## Calculated effective electron mass, volume per atom and density of crystals of four elements

For 9 crystals of four elements we give the effective electron mass, volume per atom and density. All values were computed with PBEsol using VASP 6.6.1.

\begin{tabular}{lrrr}
\hline
crystal & electron mass (mₑ) & volume per atom (Å³) & density (g/cm³) \\
\hline
Zn2GaIn3Te8 (C2) & 0.10 & 31.94 & 5.814 \\
Al5GaSbAs5 (Pm) & 0.10 & 23.87 & 4.064 \\
MgZnCd2S4 (P3m1) & 0.16 & 22.79 & 4.032 \\
GeSnSe3S (P1) & 0.22 & 27.88 & 4.570 \\
CsLuSn2O6 (I-42m) & 0.23 & 13.38 & 7.957 \\
SrSc2ZrO6 (R32) & 0.68 & 12.54 & 4.831 \\
NiSnBi2O6 (R3) & 1.15 & 12.96 & 8.858 \\
SrMnSO6 (P312) & 1.25 & 11.62 & 4.297 \\
TiMnCr2O6 (R3) & 1.70 & 9.93 & 5.063 \\
\hline
\end{tabular}

On the whole, the volume per atom is smaller where the effective electron mass is larger. GeSnSe3S and Al5GaSbAs5 go against this: GeSnSe3S has the larger effective electron mass (0.22 mₑ against 0.10 mₑ), yet its volume per atom is larger (27.88 Å³ against 23.87 Å³).

The 5 crystals that contain oxygen have a mean volume per atom of 12.09 Å³. The others average 26.62 Å³. Of all the entries, Zn2GaIn3Te8 has the largest volume per atom, at 31.94 Å³. The smallest is that of TiMnCr2O6, at 9.93 Å³.